Transverse speed of sound, elastic constant C13, elastic constant C33 and elastic constant C44 of crystals of space group R-3m

The table lists transverse speed of sound, elastic constant C13, elastic constant C33 and elastic constant C44 for 8 crystals of space group R-3m. All values were calculated at the SevenNet-0 level with SevenNet.

```
crystal     transverse speed of sound (km/s)  C13 (GPa)  C33 (GPa)  C44 (GPa)
Mg2SeS                                 3.038       43.1     118.10       29.2
NaCu3O2                                0.869       61.8      70.37        4.3
Ni5Cu3                                 2.632      119.1     317.10       52.5
Zr2SN                                  3.036      123.5     244.43       54.2
InFe2Co4Pb                             1.868      140.0     250.20       28.9
Nb2GeC                                 2.648      154.9     250.86       62.7
MoB3                                   4.364      187.2     356.95      104.0
Hf4WC5                                 3.049      203.4     389.05      159.3
```

MoB3 has the highest transverse speed of sound here (4.364 km/s). NaCu3O2 has the lowest (0.869 km/s). On the whole, the transverse speed of sound is higher in crystals whose elastic constant C44 is higher. The tendency does not hold for Nb2GeC compared with Mg2SeS. Nb2GeC has the higher elastic constant C44, 62.7 GPa against 29.2 GPa. Its transverse speed of sound of 2.648 km/s is still lower than the 3.038 km/s of Mg2SeS.